Calculated work function and density of states near the Fermi level of films that contain palladium

This table holds work function and density of states near the Fermi level of 16 films that contain palladium, all worked out by calculation in VASP with PBE.

```json
[
  {"crystal": "NiAu2Pd(110)", "crystal structure": "P4/mmm", "film": "4.1 Å", "work function (eV)": 5.308, "DOS within 0.2 eV of the Fermi level (states/eV per atom)": 1.3},
  {"crystal": "AgAuPd(001)", "crystal structure": "–", "film": "12 Å, Ag at the surface", "work function (eV)": 4.260, "DOS within 0.2 eV of the Fermi level (states/eV per atom)": 0.4},
  {"crystal": "Ba2PdO3(010)", "crystal structure": "Immm", "film": "6.2 Å", "work function (eV)": 3.251, "DOS within 0.2 eV of the Fermi level (states/eV per atom)": 0.6},
  {"crystal": "Fe6CoPd(010)", "crystal structure": "–", "film": "8 Å, Pd at the surface", "work function (eV)": 4.841, "DOS within 0.2 eV of the Fermi level (states/eV per atom)": 0.9},
  {"crystal": "Ni2PdPt(110)", "crystal structure": "Pmmm", "film": "4.3 Å", "work function (eV)": 5.224, "DOS within 0.2 eV of the Fermi level (states/eV per atom)": 1.8},
  {"crystal": "CoPdO2(10-10)", "crystal structure": "R-3m", "film": "5.0 Å", "work function (eV)": 5.715, "DOS within 0.2 eV of the Fermi level (states/eV per atom)": 0.8},
  {"crystal": "PdSe2(100)", "crystal structure": "Pa-3", "film": "9.3 Å", "work function (eV)": 4.854, "DOS within 0.2 eV of the Fermi level (states/eV per atom)": 0.4},
  {"crystal": "NiPdSi(10-10)", "crystal structure": "P-62m", "film": "21.2 Å", "work function (eV)": 4.704, "DOS within 0.2 eV of the Fermi level (states/eV per atom)": 0.3},
  {"crystal": "NiPdSiGe(100)", "crystal structure": "–", "film": "8 Å, Ge at the surface", "work function (eV)": 4.581, "DOS within 0.2 eV of the Fermi level (states/eV per atom)": 0.4},
  {"crystal": "Pd2Pt(110)", "crystal structure": "–", "film": "8 Å, Pt at the surface", "work function (eV)": 5.356, "DOS within 0.2 eV of the Fermi level (states/eV per atom)": 2.3},
  {"crystal": "PdSbS(001)", "crystal structure": "P2_13", "film": "6.3 Å", "work function (eV)": 4.783, "DOS within 0.2 eV of the Fermi level (states/eV per atom)": 0.5},
  {"crystal": "Pd2Rh(0001)", "crystal structure": "–", "film": "14 Å, Pd at the surface", "work function (eV)": 5.076, "DOS within 0.2 eV of the Fermi level (states/eV per atom)": 2.1},
  {"crystal": "FeCoPd2(110)", "crystal structure": "Pmmm", "film": "8.8 Å", "work function (eV)": 4.817, "DOS within 0.2 eV of the Fermi level (states/eV per atom)": 1.0},
  {"crystal": "NiPdGe(001)", "crystal structure": "P4/nmm", "film": "18.9 Å", "work function (eV)": 4.316, "DOS within 0.2 eV of the Fermi level (states/eV per atom)": 0.2},
  {"crystal": "PdPtTe2(001)", "crystal structure": "C2/m", "film": "6.8 Å", "work function (eV)": 4.528, "DOS within 0.2 eV of the Fermi level (states/eV per atom)": 0.5},
  {"crystal": "CoPdSi2(100)", "crystal structure": "P2_1", "film": "13.9 Å", "work function (eV)": 4.646, "DOS within 0.2 eV of the Fermi level (states/eV per atom)": 0.5}
]
```

On the whole, the work function is larger where the density of states near the Fermi level is higher. Ba2PdO3(010) and NiPdSi(10-10) are an exception. The density of states near the Fermi level of Ba2PdO3(010), 0.6 states/eV per atom, exceeds that of NiPdSi(10-10), 0.3 states/eV per atom, yet the work function of Ba2PdO3(010) is smaller: 3.251 eV against 4.704 eV.